In the following table, 12 point defects in crystals that contain phosphorus are compared by their substitution energy and density of states near the Fermi level, each value calculated with PBEsol in GPAW 26.7.0.

| crystal | crystal structure | defect | substitution energy (eV) | DOS within 0.4 eV of the Fermi level (states/eV per atom) |
|---|---|---|---|---|
| In3AsPN | P3m1 | C-doped, cell of 24 atoms | 2.4 | 0.14 |
| TiMoP2 | Imm2 | Cl-doped, cell of 36 atoms | 1.8 | 0.34 |
| Ca2SnPCl3 | P4/mmm | Si-doped, cell of 28 atoms | 1.6 | 0.10 |
| SiP2 | Pa-3 | Sb-doped, cell of 24 atoms | 1.6 | 0.14 |
| InBP2 | R3m | Pb-doped, cell of 28 atoms | 1.5 | 0.21 |
| MoP | WC type | As-doped, cell of 36 atoms | 1.1 | 0.40 |
| In3AsP2 | P-3m1 | Si-doped, cell of 24 atoms | 1.0 | 0.45 |
| WP | I4_1md | S-doped, cell of 36 atoms | 0.8 | 0.51 |
| BaNi2P4 | I4/mmm | Ca-doped, cell of 28 atoms | 0.7 | 0.36 |
| ZrRuP | Pnma | S-doped, cell of 24 atoms | 0.6 | 0.53 |
| AlInSbP | R3m | Sn-doped, cell of 28 atoms | 0.5 | 0.13 |
| ZnSiP2 | R3m | O-doped, cell of 28 atoms | -2.6 | 0.14 |

As far as this table shows, the density of states near the Fermi level cannot be told from the substitution energy. S-doped ZrRuP has the highest density of states near the Fermi level in the table, 0.53 states/eV per atom, and Si-doped Ca2SnPCl3 the lowest density of states near the Fermi level, 0.10 states/eV per atom.

Energies of the defects are given for atoms exchanged with the pure elements, and the defects themselves are neutral.